This table covers 19 films with (100) faces that contain palladium. Their surface energy and mean nearest-neighbour distance were obtained from calculations with MACE-MPA-0 in MACE 0.3.16.

| crystal | crystal structure | film | surface energy (J/m²) | mean nearest-neighbour distance (Å) |
|---|---|---|---|---|
| PdSe2(100) | Pa-3 | 12.4 Å | 0.2 | 2.4684 |
| Na4PdPtAs4(100) | C2/m | 13.6 Å | 0.3 | 2.7330 |
| KLaPdO3(100) | C2/m | 19.6 Å | 0.5 | 2.2400 |
| CaPd2As2(100) | I4/mmm | 6.4 Å | 0.7 | 2.6213 |
| GaNiPdAs(100) | Pmn2_1 | 3.5 Å | 0.8 | 2.3396 |
| CaPd2Ge2(100) | I4/mmm | 6.5 Å | 0.9 | 2.6179 |
| NiPdGe2(100) | Pmn2_1 | 3.5 Å | 1.0 | 2.4376 |
| LaPd2As2(100) | I4/mmm | 6.5 Å | 1.0 | 2.6411 |
| EuPd2Si2(100) | I4/mmm | 4.2 Å | 1.0 | 2.5500 |
| Ag2PdO2(100) | Immm | 10.7 Å | 1.1 | 2.1273 |
| CoPdSi2(100) | P2_1 | 13.8 Å | 1.1 | 2.3694 |
| PdPtSi2(100) | Pmn2_1 | 3.6 Å | 1.1 | 2.4161 |
| CuPd3(100) | I4/mmm | 5.7 Å | 1.5 | 2.7078 |
| FeNi2Pd2Pt(100) | C2 | 6.5 Å | 1.5 | 2.5748 |
| NiPdSi2(100) | Pmn2_1 | 10.1 Å | 1.5 | 2.3348 |
| Pd2Rh(100) | C2/m | 20.2 Å | 1.7 | 2.7323 |
| Fe3Co2Pd(100) | Cmmm | 4.0 Å | 1.8 | 2.4278 |
| Zr2Pd(100) | I4/mmm | 6.6 Å | 1.8 | 2.8470 |
| Co3Pd(100) | Imm2 | 7.7 Å | 2.0 | 2.4163 |

The table shows no clear relation between the mean nearest-neighbour distance and the surface energy. NiPdGe2(100) and Co3Pd(100) have nearly the same mean nearest-neighbour distance (2.4376 Å and 2.4163 Å) but clearly different values of the surface energy, at 1.0 J/m² and 2.0 J/m². Among the crystals listed, Zr2Pd(100) has the largest mean nearest-neighbour distance, at 2.8470 Å, and Ag2PdO2(100) the smallest mean nearest-neighbour distance, at 2.1273 Å.